For 10 crystals of space group R3m that contain sulfur, the elastic constant C13 and Young's modulus were computed at the PET-OMat-S level with UPET 0.3.1. The values are given in the table.

```
crystal     C13 (GPa)  Young's modulus (GPa)
AgSbS2          46.49                     28
ZnCd7Te4S4      28.77                     38
LiInS2          14.34                     39
MgHg4SeS4       32.92                     44
GeSnSeS         23.80                     52
TiSn3Se4S4      17.42                     55
CrAgS2          55.91                     75
Zn7Se3S4        33.79                     79
LiCrSeS         25.37                     80
ZnAlAsS         33.32                     91
```

The calculations placed ZnAlAsS at the top of the range in Young's modulus, with 91 GPa, and AgSbS2 at the bottom, with 28 GPa. Within this set of crystals, the elastic constant C13 showed no clear dependence on the Young's modulus.

Whether every crystal considered here can be synthesised was not addressed by these calculations, and some of them are known only in theory.